Mean nearest-neighbour distance and surface energy of films with (100) faces

For 8 films with (100) faces we now have mean nearest-neighbour distance and surface energy, calculated at the SevenNet-0 level in SevenNet. They are all in the table.

| crystal | crystal structure | film | mean nearest-neighbour distance (Å) | surface energy (J/m²) |
|---|---|---|---|---|
| TaNbC2(100) | C2/m | 11.0 Å | 2.1756 | 2.76 |
| SrAg2Si2(100) | I4/mmm | 6.6 Å | 2.6314 | 0.73 |
| Al2NiPt(100) | I4/mmm | 8.3 Å | 2.5238 | 1.04 |
| Ni2CuSn(100) | Ama2 | 8.5 Å | 2.5392 | 1.09 |
| FeCoNi(100) | I4mm | 6.1 Å | 2.4357 | 2.21 |
| NiSi(100) | Pnma | 10.2 Å | 2.3014 | 1.68 |
| Na5Br4Cl(100) | I4/mmm | 8.4 Å | 2.8659 | 0.27 |
| SiO2(100) | rutile | 6.4 Å | 1.7426 | 1.07 |

Roughly speaking, mean nearest-neighbour distance runs against surface energy: a higher surface energy mostly goes with a smaller mean nearest-neighbour distance. Not every pair follows it. For FeCoNi(100) the surface energy is 2.21 J/m² and for SiO2(100) it is 1.07 J/m², but the mean nearest-neighbour distance of FeCoNi(100) (2.4357 Å) is larger than that of SiO2(100) (1.7426 Å). A close match in surface energy doesn't mean a close mean nearest-neighbour distance. Compare Ni2CuSn(100) (1.09 J/m², 2.5392 Å) with SiO2(100) (1.07 J/m², 1.7426 Å). Of all crystals in the table, Na5Br4Cl(100) has the largest mean nearest-neighbour distance (2.8659 Å) and SiO2(100) the smallest mean nearest-neighbour distance (1.7426 Å).